### Computed values of band gap and formation energy across crystals that contain oxygen

Listed below are 10 crystals that contain oxygen together with their band gap and formation energy. Each value is the result of a PBEsol calculation performed in ABINIT 10.8.3.

| crystal | band gap (eV) | formation energy (eV/atom) |
|---|---|---|
| LiNbO3 (R-3c) | 2.55 | -2.610 |
| Ta2O5 (Cmmm) | 2.17 | -2.910 |
| HfTiO4 (C2) | 2.50 | -3.350 |
| ZrSiGe2O8 (P1) | 4.18 | -2.308 |
| BaSr2ZrTi2O9 (P-3m1) | 2.19 | -3.275 |
| WSnO5 (Pmn2_1) | 0.77 | -1.824 |
| Cs2K3CuTeO2 (P-4m2) | 0.81 | -1.049 |
| K3Cr2CuO8 (P-3m1) | 1.16 | -1.844 |
| K3Mo2IO7 (P6_3/mmc) | 2.81 | -2.025 |
| Ba2ScNbO6 (P4/mmm) | 0.54 | -3.165 |

No clear relation between the band gap and the formation energy can be seen in this table. Whether all of these crystals can actually be prepared is not determined by the calculations, and several of them exist only on paper.